For 8 crystals that contain arsenic, the density, volume per atom and minimum direct gap were computed at the r2SCAN+SOC level in the unnamed plane-wave code and are listed here.

| crystal | structure | density (g/cm³) | volume per atom (Å³) | minimum direct gap (eV) |
|---|---|---|---|---|
| Al4SbAsP2 | R3m | 3.284 | 23.17 | 1.0 |
| Al2InAs2P | P3m1 | 4.066 | 23.80 | 1.9 |
| Al5InAs6 | C222 | 4.083 | 23.70 | 1.8 |
| Sc3AgAs2Se2 | P-4m2 | 4.099 | 27.88 | 1.6 |
| Ga3In2As5 | C2 | 5.429 | 24.88 | 0.4 |
| Ga3Sb2As | Imm2 | 5.469 | 26.70 | 0.2 |
| AsF3 | Fm-3m | 5.628 | 9.73 | 3.1 |
| LuScAs2O8 | I-4m2 | 5.709 | 12.07 | 4.6 |

The minimum direct gap and the volume per atom mostly moved in opposite directions: where the minimum direct gap was larger, the volume per atom was usually smaller. Comparing Al2InAs2P with Al4SbAsP2 gave an exception. Al2InAs2P had a larger minimum direct gap, 1.9 eV against 1.0 eV, and still a volume per atom that was larger, 23.80 Å³ against 23.17 Å³. The minimum direct gap ranged from 0.2 eV for Ga3Sb2As to 4.6 eV for LuScAs2O8.